Calculations with PBE in VASP gave the density of states near the Fermi level, change in volume per atom, substitution energy and distance to the site's neighbours of 7 lanthanum-doped crystals. These values are collected in the table.

| crystal | crystal structure | defect | DOS within 0.4 eV of the Fermi level (states/eV per atom) | change in volume (%) | substitution energy (eV) | mean distance to neighbours (Å) |
|---|---|---|---|---|---|---|
| YSb | rock salt | La-doped, cell of 32 atoms | 0.2 | 1.103 | -0.1 | 3.17 |
| YB6 | Pm-3m | La-doped, cell of 56 atoms | 0.1 | 0.532 | -1.1 | 3.02 |
| Y5Ir3 | P4/ncc | La-doped, cell of 32 atoms | 0.7 | 0.740 | 0.5 | 3.18 |
| Ba5Si3 | P4/ncc | La-doped, cell of 32 atoms | 0.6 | -1.499 | -0.1 | 3.70 |
| SrPt2 | cubic Laves | La-doped, cell of 24 atoms | 0.6 | -0.043 | -0.7 | 3.29 |
| YMg | CsCl type | La-doped, cell of 32 atoms | 1.0 | 0.688 | 0.0 | 3.34 |
| Li | bcc | La-doped, cell of 54 atoms | 0.5 | 1.873 | 0.8 | 3.26 |

Crystals with a larger distance to the site's neighbours mostly have a higher density of states near the Fermi level as well. La-doped Ba5Si3 is an exception. Its distance to the site's neighbours is larger than that of La-doped Y5Ir3, 3.70 Å against 3.18 Å. Yet its density of states near the Fermi level is lower, 0.6 states/eV per atom against 0.7 states/eV per atom.

The distance to the site's neighbours is almost equal for La-doped YSb (3.17 Å) and La-doped Y5Ir3 (3.18 Å). The density of states near the Fermi level is not: 0.2 states/eV per atom for La-doped YSb, 0.7 states/eV per atom for La-doped Y5Ir3. The density of states near the Fermi level ranges from 0.1 states/eV per atom for La-doped YB6 to 1.0 states/eV per atom for La-doped YMg. Each defect is neutral. Its energy assumes that atoms go to or come from the pure elements.